Table of minimum optical phonon frequency, mean nearest-neighbour distance and band gap for crystals of four elements

This table lists the minimum optical phonon frequency, mean nearest-neighbour distance and band gap of 9 crystals of four elements, calculated with PBEsol in GPAW 26.7.0. No calculation is needed for the mean atomic mass, since the formula fixes it.

```
crystal            min. optical phonon at Γ (cm⁻¹)  mean nearest-neighbour distance (Å)  band gap (eV)  mean atomic mass (u)
Mg2NbAlO6 (Fm-3m)                           -310.1                               2.0206            1.7                    26
NaTi2PC (P4mm)                               105.2                               2.2305            0.0                    32
Si4Ge2SnC3 (P3m1)                             51.9                               2.0135            0.0                    41
CsTlSnF6 (P3m1)                               25.4                               2.1850            4.9                    63
MgCdTeS (P3m1)                                37.8                               2.5467            0.6                    74
KSn2AsBr2 (P-6m2)                             48.2                               3.0643            0.0                    85
CoCuPdSn (P3m1)                              117.9                               2.4365            0.0                    87
NaScCdHg (P4mm)                               72.6                               3.0225            0.0                    95
AlInBiAs (Pmm2)                               38.3                               2.6094            0.0                   106
```

The minimum optical phonon frequency ranges from -310.1 cm⁻¹ for Mg2NbAlO6 up to 117.9 cm⁻¹ for CoCuPdSn. Crystals with a higher minimum optical phonon frequency tend to have a smaller band gap. CsTlSnF6 doesn't follow this tendency: its minimum optical phonon frequency is higher than that of Mg2NbAlO6 (25.4 cm⁻¹ against -310.1 cm⁻¹), yet its band gap is larger (4.9 eV against 1.7 eV). Imaginary phonon frequencies are written as negative values below. Their presence means this form of the structure isn't stable.